## Computed change in volume per atom and gap between filled and empty levels: point defects in crystals that contain bromine

Unnamed-code calculations with r2SCAN give the change in volume per atom and gap between filled and empty levels listed here for 7 point defects in crystals that contain bromine.

| crystal | crystal structure | defect | change in volume (%) | gap between filled and empty levels (eV) |
|---|---|---|---|---|
| CdSbS2Br | C2/m | 16.7% Se | −0.025 | 0.000 |
| CsAuBr3 | I4/mmm | Se-doped, cell of 30 atoms | 0.402 | 0.000 |
| LaBr2Cl | Pm | 25% Ca | 0.554 | 0.101 |
| Ag3Br2Cl | P-3m1 | Mg-doped, cell of 24 atoms | 0.564 | 0.000 |
| CuAgBr2 | P-4m2 | Te-doped, cell of 32 atoms | 0.799 | 0.000 |
| K2BrClO6 | R3m | I-doped, cell of 40 atoms | 1.602 | 4.107 |
| Li6BrClO2 | P4/mmm | Mg-doped, cell of 30 atoms | 4.804 | 0.863 |

Mg-doped Li6BrClO2 has the largest change in volume per atom in the table, 4.804 %, and CdSbS2Br with 16.7% Se the smallest, −0.025 %. Where the change in volume per atom is larger, the gap between filled and empty levels is usually larger too. Te-doped CuAgBr2 does not fit this trend. Its change in volume per atom is larger than that of LaBr2Cl with 25% Ca (0.799 % against 0.554 %), yet its gap between filled and empty levels is smaller (0.000 eV against 0.101 eV). Mean change in volume per atom: 1.881 % for the 4 crystals that contain chlorine, 0.392 % for the rest.